This entry collects the defect formation energy and maximum shift of a host atom of 8 fluorine interstitials. The values are results of PBE calculations performed with VASP.

| crystal | crystal structure | defect | defect formation energy (eV) | max. shift of a host atom (Å) |
|---|---|---|---|---|
| Al5InAs6 | P-3m1 | F interstitial, cell of 37 atoms | −2.75 | 2.06 |
| Hf3NbO8 | Pmm2 | F interstitial, cell of 25 atoms | −2.69 | 0.71 |
| InAs | zinc blende | F interstitial, cell of 33 atoms | −2.16 | 0.18 |
| Li2Se | Immm | F interstitial, +0.5% biaxial strain in the (110) plane, cell of 25 atoms | −1.82 | 0.60 |
| ReTeS | F-43m | F interstitial, cell of 25 atoms | −1.65 | 0.03 |
| Li3BrCl2 | P3m1 | F interstitial, cell of 37 atoms | −1.50 | 0.66 |
| AlGa2N3 | P6_3mc | F interstitial, cell of 37 atoms | 0.60 | 0.15 |
| GaN | wurtzite | F interstitial, cell of 37 atoms | 1.26 | 0.12 |

Crystals with a higher defect formation energy tend, on the whole, to have a smaller maximum shift of a host atom. Compare the F interstitial in Li3BrCl2 and the F interstitial in InAs: the defect formation energy is higher for the F interstitial in Li3BrCl2 (−1.50 eV against −2.16 eV), whereas the maximum shift of a host atom of the F interstitial in Li3BrCl2 is larger (0.66 Å against 0.18 Å). This does not follow the tendency. At the upper end of the range in maximum shift of a host atom stands the F interstitial in Al5InAs6, with 2.06 Å. At the lower end stands the F interstitial in ReTeS, with 0.03 Å.

Defect energies are stated for neutral defects, with atoms exchanged with the pure elements.